# Crystals that contain nickel: minimum optical phonon frequency and linear thermal expansion coefficient at 300 K

Below are the minimum optical phonon frequency and linear thermal expansion coefficient at 300 K of 10 crystals that contain nickel. They were calculated with PET-OMAD-S. The program was UPET.

| crystal | min. optical phonon at Γ (cm⁻¹) | linear thermal expansion at 300 K (×10⁻⁶/K) |
|---|---|---|
| Ni3Pb2S2 (R-3m) | 46.21 | 18.65 |
| ZnNiCu2 (P4/mmm) | 167.16 | 14.43 |
| Al3NiPtRh (P4mm) | 79.18 | 12.95 |
| Ni3Se2 (R32) | 160.65 | 12.30 |
| Ni3Sn (Cu3Au type) | 146.66 | 11.36 |
| TaNbNi2 (P4/mmm) | 115.75 | 11.14 |
| HfNi2 (cubic Laves) | 95.83 | 11.09 |
| NbNi3 (I4/mmm) | 182.05 | 10.58 |
| Ni3S2 (R32) | 176.68 | 10.10 |
| Co3NiSi4 (R3) | 179.92 | 9.36 |

Among these crystals, the minimum optical phonon frequency is highest for NbNi3 (182.05 cm⁻¹). It is lowest for Ni3Pb2S2 (46.21 cm⁻¹). As a rule, a larger linear thermal expansion coefficient at 300 K goes with a lower minimum optical phonon frequency in this table. ZnNiCu2 and HfNi2 form an exception. ZnNiCu2 has the larger linear thermal expansion coefficient at 300 K of the two, with 14.43 ×10⁻⁶/K against 11.09 ×10⁻⁶/K. Its minimum optical phonon frequency, however, is higher, with 167.16 cm⁻¹ against 95.83 cm⁻¹. Likewise, Ni3Se2 has a larger linear thermal expansion coefficient at 300 K than TaNbNi2, with 12.30 ×10⁻⁶/K against 11.14 ×10⁻⁶/K. Despite this, the minimum optical phonon frequency of Ni3Se2 is higher than that of TaNbNi2, with 160.65 cm⁻¹ against 115.75 cm⁻¹.